Maximum zone-centre phonon frequency without LO shift, minimum optical phonon frequency and mean nearest-neighbour distance of crystals that contain cobalt

The 14 crystals that contain cobalt in the table come with their maximum zone-centre phonon frequency without LO shift, minimum optical phonon frequency and mean nearest-neighbour distance. These are PET-OMat-S results from UPET.

| crystal | structure | max. phonon at Γ, no LO shift (cm⁻¹) | min. optical phonon at Γ (cm⁻¹) | mean nearest-neighbour distance (Å) |
|---|---|---|---|---|
| CoNiRu2Si8 | P4mm | 362.54 | 93.82 | 2.3765 |
| Al4CoNiPt2 | I4mm | 341.14 | 85.43 | 2.5365 |
| Mn3Co2PtGe6 | Cmmm | 338.06 | −134.57 | 2.4913 |
| FeCo4Ni3 | P3m1 | 286.52 | 54.15 | 2.4621 |
| MnCoRu2 | Imm2 | 269.45 | −82.55 | 2.4801 |
| CoNiPd2Ge2 | P-6m2 | 269.06 | −44.47 | 2.4946 |
| MnCo2Ni4Pt | Pmm2 | 267.18 | 117.24 | 2.5149 |
| Fe2Co2Pd3 | I4mm | 248.45 | 72.77 | 2.5573 |
| InCoNi | P3m1 | 235.62 | 93.44 | 2.5693 |
| Co2RhIr | Cm | 234.92 | 112.95 | 2.5497 |
| CoNiPtRu | Pmmm | 230.86 | 116.70 | 2.5897 |
| TiCoPtMo | F-43m | 230.11 | 148.53 | 2.6424 |
| TaCo2Ag | Heusler | 225.97 | 150.41 | 2.6130 |
| CoCuAg2 | Heusler | 191.61 | 130.54 | 2.6749 |

Of all entries, TaCo2Ag has the highest minimum optical phonon frequency, 150.41 cm⁻¹. Mn3Co2PtGe6 has the lowest one, −134.57 cm⁻¹. On the whole, the maximum zone-centre phonon frequency without LO shift is lower in crystals whose minimum optical phonon frequency is higher.

Compare CoNiRu2Si8 (minimum optical phonon frequency 93.82 cm⁻¹, maximum zone-centre phonon frequency without LO shift 362.54 cm⁻¹) with CoNiPd2Ge2 (minimum optical phonon frequency −44.47 cm⁻¹, maximum zone-centre phonon frequency without LO shift 269.06 cm⁻¹). Here the crystal with the higher minimum optical phonon frequency has the higher maximum zone-centre phonon frequency without LO shift. The mean minimum optical phonon frequency is −33.29 cm⁻¹ for the 3 crystals that contain manganese. It is 92.21 cm⁻¹ for all other entries.

Negative values in the phonon table stand for imaginary frequencies. An imaginary frequency means the structure is not stable in this form. These results say nothing about whether each crystal can actually be made. Some are known only from calculations.